In the following table I have gathered the maximum gap near the Fermi level and change in volume per atom of 8 point defects in crystals that contain selenium, which were obtained from PBEsol calculations carried out in GPAW.

\begin{tabular}{lrrrr}
\hline
crystal & crystal structure & defect & max. gap near the Fermi level (eV) & change in volume (\%) \\
\hline
Pb6SeS5 & P2/m & Ge-doped, cell of 24 atoms & 0.21 & -1.31 \\
ZnCdSe2 & P3m1 & 25\% Cl & 0.22 & 3.83 \\
Zn4Te3Se & Amm2 & 12.5\% Ga & 0.22 & 2.32 \\
NaLiCu2Se2 & P4mm & 12.5\% Br & 0.25 & 15.16 \\
Cd5Se2S3 & R3m & Te-doped, cell of 30 atoms & 0.37 & 1.35 \\
Cd4SeS3 & P3m1 & 6.25\% Au & 0.54 & -0.71 \\
Al2GaInSe6 & P1 & 25\% Ti & 0.92 & 0.96 \\
MgSc2Se4 & I4\_1/amd & Cl-doped, cell of 28 atoms & 1.07 & -0.60 \\
\hline
\end{tabular}

There is no clear link between the maximum gap near the Fermi level and the change in volume per atom in the data collected here. At 1.07 eV, the maximum gap near the Fermi level of Cl-doped MgSc2Se4 is the largest in the table, whereas Ge-doped Pb6SeS5 has the smallest maximum gap near the Fermi level, with 0.21 eV.